For 9 films that contain zinc, the minimum direct gap, electron affinity and ionisation energy were computed with PBE+D4 in CP2K. The table shows them. The crystal structures had been relaxed with PBEsol before these calculations.

| crystal | crystal structure | film | minimum direct gap (eV) | electron affinity (eV) | ionisation energy (eV) |
|---|---|---|---|---|---|
| ZnO(10-10) | wurtzite | 8.4 Å | 1.084 | 4.761 | 5.846 |
| ZnS(10-10) | P6_3mc | 7.6 Å | 1.002 | 4.054 | 5.056 |
| Zn2HgSeS2(100) | Imm2 | 5.9 Å | 1.678 | 4.030 | 5.708 |
| ZnTe(10-10) | P6_3mc | 5.0 Å | 0.198 | 3.913 | 4.111 |
| CdZnS2(11-20) | P3m1 | 5.9 Å | 2.365 | 3.754 | 6.119 |
| Zn3SeS2(100) | Imm2 | 5.8 Å | 2.356 | 3.595 | 5.870 |
| Zn2SeS(11-20) | P3m1 | 5.8 Å | 2.599 | 3.460 | 6.059 |
| MgZn2Te2Se(100) | Imm2 | 6.4 Å | 1.959 | 3.435 | 5.162 |
| ZnCdTe2(110) | I-42d | 8.9 Å | 1.716 | 3.177 | 4.894 |

The ionisation energy is highest for CdZnS2(11-20) (6.119 eV) and lowest for ZnTe(10-10) (4.111 eV). On the whole, the minimum direct gap is larger where the ionisation energy is higher. An exception is ZnO(10-10): its ionisation energy is higher than that of MgZn2Te2Se(100) (5.846 eV against 5.162 eV), yet its minimum direct gap is smaller (1.084 eV against 1.959 eV). For the 3 crystals that contain tellurium, the ionisation energy averages 4.722 eV. The remaining crystals average 5.776 eV. With ionisation energies of 5.846 eV and 5.870 eV, ZnO(10-10) and Zn3SeS2(100) are close in ionisation energy, yet their minimum direct gaps of 1.084 eV and 2.356 eV are not.